Results for crystals of two elements: density and Fermi velocity

The following values of density and Fermi velocity were obtained from r2SCAN calculations in VASP 6.6.1 for 15 crystals of two elements.

```
crystal   structure  density (g/cm³)  mean Fermi velocity (×10⁵ m/s)
RbO       rock salt            3.689                             1.3
NiPd          P-3m1           10.504                             2.4
InC        wurtzite            6.221                             5.0
Ti3Cu    Cu3Au type            5.527                             1.6
NbMo           R-3m            9.118                             6.0
CaHg3    Cu3Au type           10.553                             8.8
MnRu           Imma            9.418                             3.6
NbAl2        P6/mmm            5.012                             4.2
MgCd         P4/mmm            5.429                            12.9
PdSi         P4/nmm            7.852                             7.7
AlCu3          Pmmm            7.433                            10.6
LuTe      rock salt            9.251                             8.4
Al2Cu          Immm            4.574                            11.2
CoPb      CsCl type           12.409                             6.0
NiCu3          Cmmm            9.229                             5.8
```

In this set of crystals, the Fermi velocity does not follow the density in any recognizable way. For NiPd and CaHg3, the density is nearly equal (10.504 g/cm³ and 10.553 g/cm³), while the Fermi velocity differs markedly (2.4 ×10⁵ m/s and 8.8 ×10⁵ m/s). Of all crystals listed, MgCd has the highest Fermi velocity (12.9 ×10⁵ m/s), while RbO has the lowest (1.3 ×10⁵ m/s).